## Elastic constant C11, elastic constant C12 and elastic constant C44 of crystals of the Cu3Au type that contain nickel

Given below are elastic constant C11, elastic constant C12 and elastic constant C44 of 11 crystals of the Cu3Au type that contain nickel, as calculated with EAM using LAMMPS 22 Jul 2025. The mean atomic mass column is fixed by composition and is not a result of the calculations.

| crystal | C11 (GPa) | C12 (GPa) | mean atomic mass (u) | C44 (GPa) |
|---|---|---|---|---|
| FeNi3 | 202 | 137.78 | 58.0 | 116.77 |
| NiPt3 | 333 | 231.57 | 161.0 | 95.95 |
| NiAu3 | 194 | 149.82 | 162.4 | 56.78 |
| NiPd3 | 223 | 162.95 | 94.5 | 77.83 |
| NiCu3 | 177 | 110.28 | 62.3 | 91.41 |
| ZrNi3 | 178 | 112.52 | 66.8 | 79.45 |
| Ni3Pd | 204 | 133.63 | 70.6 | 91.95 |
| Ni3Pt | 263 | 185.08 | 92.8 | 103.89 |
| Ni3Cu | 231 | 136.60 | 59.9 | 118.27 |
| NiAg3 | 149 | 103.10 | 95.6 | 60.10 |
| Ni3Au | 183 | 127.20 | 93.3 | 73.11 |

- The highest elastic constant C11 is found for NiPt3 (333 GPa), the lowest for NiAg3 (149 GPa).
- Where the elastic constant C12 is higher, the elastic constant C11 is usually higher as well.
- Compare NiAu3 (elastic constant C12 149.82 GPa, elastic constant C11 194 GPa) with Ni3Pd (elastic constant C12 133.63 GPa, elastic constant C11 204 GPa). NiAu3 has the higher elastic constant C12, yet the lower elastic constant C11.
- For the series NiCu3 177 GPa, NiAg3 149 GPa, NiAu3 194 GPa, one element moves down its group each time. The elastic constant C11 changes direction along the way.